**Results for crystals of space group P4/mmm: elastic constant C33, minimum optical phonon frequency and transverse speed of sound**

We ran EAM calculations in LAMMPS 22 Jul 2025 for 10 crystals of space group P4/mmm, and the table shows the resulting elastic constant C33, minimum optical phonon frequency and transverse speed of sound.

\begin{tabular}{lrrr}
\hline
crystal & C33 (GPa) & min. optical phonon at Γ (cm⁻¹) & transverse speed of sound (km/s) \\
\hline
Ti2AlCu & 95.3 & 67.32 & 2.342 \\
Fe5Pd4Pt & 202.5 & 46.20 & 2.228 \\
CuAgPt2 & 280.5 & 110.14 & 2.009 \\
Ta3Mo & 273.5 & 86.67 & 2.225 \\
TiFe2Mo & 222.3 & 165.98 & 3.134 \\
Fe5Ni2Pt3 & 177.8 & 48.81 & 1.868 \\
FeAgPd6 & 212.1 & 94.66 & 2.062 \\
CoNi2Pd & 181.7 & 110.34 & 2.397 \\
CoNi6Cu & 234.1 & 150.34 & 3.011 \\
FeNi2Pd & 178.8 & 151.22 & 2.349 \\
\hline
\end{tabular}

If you sort by transverse speed of sound, TiFe2Mo comes out on top with 3.134 km/s, while Fe5Ni2Pt3 sits at the bottom with 1.868 km/s. On the whole, transverse speed of sound and minimum optical phonon frequency rise together here: a higher transverse speed of sound usually comes with a higher minimum optical phonon frequency. One exception is Ti2AlCu. Its transverse speed of sound is higher than that of CuAgPt2 (2.342 km/s against 2.009 km/s), yet its minimum optical phonon frequency is lower (67.32 cm⁻¹ against 110.14 cm⁻¹). Fe5Pd4Pt and FeAgPd6 also go against the tendency: Fe5Pd4Pt has the higher transverse speed of sound of the two (2.228 km/s against 2.062 km/s), yet its minimum optical phonon frequency is lower (46.20 cm⁻¹ against 94.66 cm⁻¹). Of the crystals in the table, 3 contain platinum. Their mean transverse speed of sound is 2.035 km/s, while the rest average 2.503 km/s. Similar transverse speed of sound does not guarantee similar minimum optical phonon frequency: Ti2AlCu has 2.342 km/s and 67.32 cm⁻¹, while FeNi2Pd has 2.349 km/s and 151.22 cm⁻¹.